**Data on formation energy, mean nearest-neighbour distance, minimum direct gap and lattice parameter b for crystals of space group P-1**

Using GPAW 26.7.0 at the r2SCAN level, we calculated the formation energy, mean nearest-neighbour distance, minimum direct gap and lattice parameter b of 6 crystals of space group P-1. The table summarizes the results.

```
crystal     formation energy (eV/atom)  mean nearest-neighbour distance (Å)  minimum direct gap (eV)   b (Å)
RbIn2AgBr8                      -1.179                               2.7197                     1.28  7.4012
HfSiGePbO8                      -2.193                               1.8721                     1.81  5.5217
Zn2PHSe5                        -0.351                               2.0942                     2.11  8.0290
SiGe2SnO8                       -2.020                               1.8431                     2.67  5.2906
NaAs3H2O9                       -1.312                               1.5611                     3.64  7.5963
Zn2PHO5                         -1.881                               1.5130                     4.10  5.6923
```

Zn2PHO5 has the largest minimum direct gap in the table at 4.10 eV, while RbIn2AgBr8 has the smallest at 1.28 eV. A larger minimum direct gap mostly goes with a smaller mean nearest-neighbour distance. Zn2PHSe5 departs from this trend: its minimum direct gap of 2.11 eV exceeds the 1.81 eV of HfSiGePbO8, yet its mean nearest-neighbour distance of 2.0942 Å is larger than the 1.8721 Å of HfSiGePbO8. Averaged over the 3 crystals that contain hydrogen, the minimum direct gap is 3.28 eV. The remaining crystals average 1.92 eV.